**Calculated values of estimated Vickers hardness and Debye temperature across crystals that contain gallium**

What follows is a table of estimated Vickers hardness and Debye temperature for 13 crystals that contain gallium, computed with UPET at the PET-MAD-S 1.6+D3(BJ) level.

```
crystal        structure  estimated Vickers hardness (GPa)  elastic Debye temperature (K)
Ga6In6Sb9As2P         P1                               4.0                         234.62
GaIn2SbP2           P3m1                               4.4                         266.79
Al2Ga2InP5            Cm                               6.8                         419.31
Al3GaB2N6             P1                              24.5                        1011.55
Al2Ga3InN6            P1                              16.0                         640.67
Al3GaIn2N6          P31c                              14.3                         610.96
AlGaIn2Sb4          Pmm2                               3.5                         217.63
GaIn2As2N          I-4m2                               5.6                         299.12
AlGa3In2AsP5          P1                               6.2                         361.23
AlGa4Sb5             R3m                               4.2                         249.23
GaInP2             P-4m2                               6.0                         345.76
AlGaIn2As2P2        Fmm2                               5.3                         316.02
GaAlAs2             P3m1                               6.1                         348.68
```

- The estimated Vickers hardnesses and Debye temperatures in the table broadly rise together, so that a crystal with a higher estimated Vickers hardness usually also has a higher Debye temperature.
- One departure from this trend is GaIn2As2N: its estimated Vickers hardness of 5.6 GPa is higher than that of AlGaIn2As2P2 (5.3 GPa), yet its Debye temperature, 299.12 K, is lower than the 316.02 K of AlGaIn2As2P2.
- The Debye temperature ranges from 217.63 K for AlGaIn2Sb4 up to 1011.55 K for Al3GaB2N6.
- The 4 crystals that contain nitrogen have a mean Debye temperature of 640.58 K, compared with 306.59 K for the rest.